**Bulk modulus and elastic constant C11 of crystals of space group P3m1**

Below are the bulk modulus and elastic constant C11 of 15 crystals of space group P3m1, all calculated in UPET at the PET-OMat-S+D3(BJ) level. These calculations do not show whether all of these crystals can be made. Some exist only on paper.

<table>
<tr><th>crystal</th><th>bulk modulus (GPa)</th><th>C11 (GPa)</th></tr>
<tr><td>TiSiC2</td><td>183</td><td>334.8</td></tr>
<tr><td>MgSnN2</td><td>120</td><td>221.5</td></tr>
<tr><td>LuY2Ni3Sb3</td><td>106</td><td>198.1</td></tr>
<tr><td>Al3Ga3AsP5</td><td>82</td><td>147.0</td></tr>
<tr><td>Ga2InP3</td><td>74</td><td>133.2</td></tr>
<tr><td>Zn3CdSe2S2</td><td>63</td><td>94.4</td></tr>
<tr><td>Ga2InAs3</td><td>60</td><td>105.0</td></tr>
<tr><td>Zn2TeSe</td><td>54</td><td>85.2</td></tr>
<tr><td>Cd2HgSe3</td><td>49</td><td>72.0</td></tr>
<tr><td>Ga2InSb3</td><td>46</td><td>80.5</td></tr>
<tr><td>PtSn2SeS5</td><td>41</td><td>141.5</td></tr>
<tr><td>TiPBr</td><td>36</td><td>104.8</td></tr>
<tr><td>Al8Te4Se3S</td><td>28</td><td>80.2</td></tr>
<tr><td>Ga4Te3S</td><td>25</td><td>74.8</td></tr>
<tr><td>Be2BiI</td><td>25</td><td>65.5</td></tr>
</table>

Broadly, bulk modulus and elastic constant C11 rise together, so a higher bulk modulus usually means a higher elastic constant C11. Zn3CdSe2S2 goes against this: its bulk modulus is higher than that of PtSn2SeS5 (63 GPa against 41 GPa), yet its elastic constant C11 is lower (94.4 GPa against 141.5 GPa).

The elastic constant C11 drops steadily down the group: Ga2InP3 133.2 GPa, Ga2InAs3 105.0 GPa, Ga2InSb3 80.5 GPa. Of all entries, TiSiC2 has the highest elastic constant C11, at 334.8 GPa, while Be2BiI has the lowest, at 65.5 GPa.